**Computed minimum direct gap, maximum zone-centre phonon frequency without LO shift and minimum optical phonon frequency of crystals of space group Imma**

For 8 crystals of space group Imma, the minimum direct gap, maximum zone-centre phonon frequency without LO shift and minimum optical phonon frequency given below were computed with VASP at the PBE level. Unlike the other columns, the mean atomic mass is determined by the formula alone and not by the calculations.

| crystal | mean atomic mass (u) | minimum direct gap (eV) | max. phonon at Γ, no LO shift (cm⁻¹) | min. optical phonon at Γ (cm⁻¹) |
|---|---|---|---|---|
| MgAl2O4 | 20.32 | 4.54 | 737 | 223.39 |
| SrHfO3 | 62.82 | 4.10 | 796 | 72.51 |
| PtSnSe4 | 104.95 | 0.41 | 220 | 55.27 |
| MgF2 | 20.77 | 6.48 | 625 | 42.74 |
| SiO2 | 20.03 | 5.38 | 1220 | -57.64 |
| CaBi2O4 | 74.58 | 1.86 | 504 | -110.60 |
| SrTiO3 | 36.70 | 1.88 | 790 | -132.60 |
| TiSnO3 | 42.91 | 0.72 | 744 | -196.60 |

The largest minimum direct gap in the table, 6.48 eV, belongs to MgF2, and the smallest, 0.41 eV, to PtSnSe4. With some exceptions, the crystals with a larger minimum direct gap show a lower mean atomic mass.

One departure from the trend concerns SrHfO3 and SrTiO3: the minimum direct gap of SrHfO3 is larger (4.10 eV versus 1.88 eV), yet its mean atomic mass (62.82 u) is higher than that of SrTiO3 (36.70 u). The comparison of CaBi2O4 with SrTiO3 is instructive: the minimum direct gap is practically equal (1.86 eV versus 1.88 eV), while the mean atomic mass differs clearly (74.58 u versus 36.70 u). Imaginary phonon frequencies are listed in the table as negative values. A structure that exhibits them cannot be regarded as stable in its present form.